Mean nearest-neighbour distance and effective hole mass of crystals that contain hafnium

The table below lists the mean nearest-neighbour distance and effective hole mass of 7 crystals that contain hafnium, all calculated with rVV10 in VASP 6.6.1.

| crystal | mean nearest-neighbour distance (Å) | hole mass (mₑ) |
|---|---|---|
| HfSnN2F2 (P-4m2) | 2.15 | 1.6 |
| ThCa2HfBr12 (Pmm2) | 2.92 | 1.0 |
| HfGeN2 (R-3m) | 2.30 | 0.3 |
| Hf2SeS3 (Cm) | 2.59 | 0.4 |
| HfTiN2F2 (P-4m2) | 2.12 | 1.1 |
| HfPtPbO4 (I4mm) | 2.04 | 0.5 |
| HfS2 (CdI2 type) | 2.57 | 0.7 |

HfSnN2F2 comes out with the largest effective hole mass in the table, 1.6 mₑ, while HfGeN2 has the smallest, 0.3 mₑ. Comparing the effective hole mass with the mean nearest-neighbour distance does not show a clear pattern for these crystals.